Results for indium vacancies, maximum shift of a host atom and outward shift of the neighbours

Calculated maximum shift of a host atom and outward shift of the neighbours are given for 10 indium vacancies. The calculations were done with LDA in VASP.

```
crystal     crystal structure                                       defect  max. shift of a host atom (Å)  mean outward shift of neighbours (Å)
In3AsP2                  P3m1   In vacancy (site 4 of 6), cell of 35 atoms                           0.61                                 −0.34
InBP2                     R3m                 In vacancy, cell of 27 atoms                           0.59                                 −0.41
AlInAsP                  Pmm2                 In vacancy, cell of 31 atoms                           0.54                                 −0.32
GaInSb2                  P3m1                 In vacancy, cell of 35 atoms                           0.54                                 −0.49
In3As2N                  P3m1  In vacancy (next to 4 As), cell of 23 atoms                           0.51                                 −0.48
AlGaIn4As6                 Cm   In vacancy (site 1 of 4), cell of 35 atoms                           0.46                                 −0.41
In3Ni2                  P-3m1  In vacancy (11-fold site), cell of 29 atoms                           0.31                                 −0.08
InN                  wurtzite                 In vacancy, cell of 35 atoms                           0.30                                  0.22
GaInO3                    R3c                 In vacancy, cell of 39 atoms                           0.23                                  0.14
AlGa2In2N5                R3m   In vacancy (site 2 of 2), cell of 39 atoms                           0.12                                  0.10
```

- Of all entries, the maximum shift of a host atom of the In vacancy in In3AsP2 is largest (0.61 Å). That of the In vacancy in AlGa2In2N5 is smallest (0.12 Å).
- On the whole, the outward shift of the neighbours is smaller in crystals whose maximum shift of a host atom is larger. The trend is not without exceptions.
- Against this tendency, the outward shift of the neighbours of the In vacancy in In3AsP2 (−0.34 Å) is larger than that of the In vacancy in In3As2N (−0.48 Å), although the In vacancy in In3AsP2 has a larger maximum shift of a host atom (0.61 Å against 0.51 Å).
- Averaged over the 3 crystals that contain phosphorus, the maximum shift of a host atom is 0.58 Å. Averaged over the others, it is 0.35 Å.